# Mean nearest-neighbour distance, bulk modulus and longitudinal speed of sound of crystals that contain zinc from calculation

We report the mean nearest-neighbour distance, bulk modulus and longitudinal speed of sound of 11 crystals that contain zinc. Each value was calculated with PET-MAD-S 1.6, as implemented in UPET.

| crystal | mean nearest-neighbour distance (Å) | bulk modulus (GPa) | longitudinal speed of sound (km/s) |
|---|---|---|---|
| MgZnTeSe (Pmm2) | 2.562 | 46 | 4.0 |
| Mg5Zn3Se4S4 (Cm) | 2.442 | 56 | 5.0 |
| ZnSnSbAs (I2_12_12_1) | 2.564 | 51 | 4.0 |
| Mg2ZnCdTe4 (Cm) | 2.726 | 38 | 3.5 |
| ZnGeAsP (I2_12_12_1) | 2.381 | 70 | 5.2 |
| Zn3Cd3Te4Se2 (Pm) | 2.610 | 44 | 3.5 |
| Zn3Cd5SeS7 (R3m) | 2.437 | 62 | 4.4 |
| Zn10TeSe8S (Cm) | 2.437 | 60 | 4.4 |
| ZnBeGeSnP4 (Ama2) | 2.299 | 73 | 5.8 |
| ZnHg2Te2S (Cm) | 2.526 | 46 | 3.1 |
| ZnCd2N2 (I4/mmm) | 2.059 | 115 | 4.8 |

The highest longitudinal speed of sound in the set belongs to ZnBeGeSnP4, at 5.8 km/s, while ZnHg2Te2S has the lowest longitudinal speed of sound, at 3.1 km/s. The longitudinal speed of sound mostly increases together with the bulk modulus. Compared with Mg5Zn3Se4S4, Zn3Cd5SeS7 has a higher bulk modulus (62 GPa against 56 GPa) but a lower longitudinal speed of sound (4.4 km/s against 5.0 km/s), contrary to the trend. The 5 crystals that contain tellurium have a mean longitudinal speed of sound of 3.7 km/s, compared with 4.9 km/s for the others.